# Films with (001) faces: minimum direct gap, electron affinity and ionisation energy

Listed here are 16 films with (001) faces together with their minimum direct gap, electron affinity and ionisation energy. The calculations used r2SCAN as implemented in the unnamed code. Geometries come from a prior relaxation with PBEsol.

```
crystal,crystal structure,film,minimum direct gap (eV),electron affinity (eV),ionisation energy (eV)
ZnSnO3(001),–,"12 Å, O at the surface",2.227,5.936,8.13
HfGeO4(001),I4_1/a,10.5 Å,4.616,3.482,7.91
HfO2(001),–,"10 Å, O at the surface",4.208,3.397,7.58
SnO2(001),rutile,6.4 Å,1.410,5.867,7.28
Hf2SeO3(001),–,"10 Å, Se at the surface",2.804,4.280,6.92
HfTiO4(001),C2/m,21.6 Å,3.279,3.436,6.46
WPbS4(001),I4_1/a,15.5 Å,1.129,5.247,6.27
Zn2Sn2SO5(001),–,"12 Å, S at the surface",0.686,5.559,6.21
TaInSe2S2(001),P2_1/c,6.3 Å,1.215,4.881,5.92
ZrS2(001),P2_1/c,9.3 Å,1.503,4.220,5.57
HfSe2(001),P2_1/c,12.9 Å,1.353,4.330,5.57
NiP2(001),Pa-3,5.4 Å,0.557,4.785,5.11
SiGe(001),C2/c,"11.1 Å, H-capped",1.351,3.608,4.96
Ti3O5(001),Cmcm,5.0 Å,1.280,3.669,4.87
Ge(001),Cmcm,"19.8 Å, H-capped",0.569,3.844,4.33
BeInN(001),Cmce,5.0 Å,1.171,3.288,4.28
```

Of all entries, HfGeO4(001) has the largest minimum direct gap (4.616 eV) and NiP2(001) the smallest (0.557 eV). On the whole, minimum direct gap follows ionisation energy: where the ionisation energy is higher, the minimum direct gap tends to be larger. Compare Zn2Sn2SO5(001) with SiGe(001). Zn2Sn2SO5(001) has the higher ionisation energy, 6.21 eV against 4.96 eV, and still its minimum direct gap of 0.686 eV is smaller than the 1.351 eV of SiGe(001). Another case runs against the tendency. The ionisation energy of NiP2(001) (5.11 eV) is higher than that of BeInN(001) (4.28 eV), whereas the minimum direct gap of NiP2(001) (0.557 eV) is smaller than the minimum direct gap of BeInN(001) (1.171 eV).